Computed values: net spin moment per atom, volume per atom and formation energy of crystals of space group C2/m

In this example, VASP and PBE+U were used to calculate the net spin moment per atom, volume per atom and formation energy for 10 crystals of space group C2/m, and the results are collected in the table below. The mean atomic mass in the table is not a calculated result. It follows directly from the chemical formula.

```
crystal,mean atomic mass (u),net moment per atom (μB),volume per atom (Å³),formation energy (eV/atom)
Li4Mn2Cu2O7,25.11,0.50,9.47,-1.762
SrCoC2O6,26.66,0.00,12.04,-2.128
Mg3Mn3CrO8,27.85,0.08,10.72,-2.440
K2V4O9,28.40,0.27,13.56,-2.446
Na3V2Ag2F13,31.68,0.10,13.23,-2.660
VCo3AsO8,33.13,0.00,11.34,-1.736
Rb2CrCo3F12,34.87,0.06,15.72,-2.688
Li3Fe2BiO6,36.46,0.00,11.07,-1.840
Rb2Cr2Sb2O7,48.50,0.00,20.70,-1.887
Eu2Y6Ir5C12,77.70,0.56,15.55,-0.302
```

It is worth checking whether mean atomic mass and net spin moment per atom are related. For these crystals, no clear link can be seen. Here is another way to group the data. Taking only the 3 crystals that contain cobalt, the mean net spin moment per atom is 0.02 μB. All the others give 0.22 μB.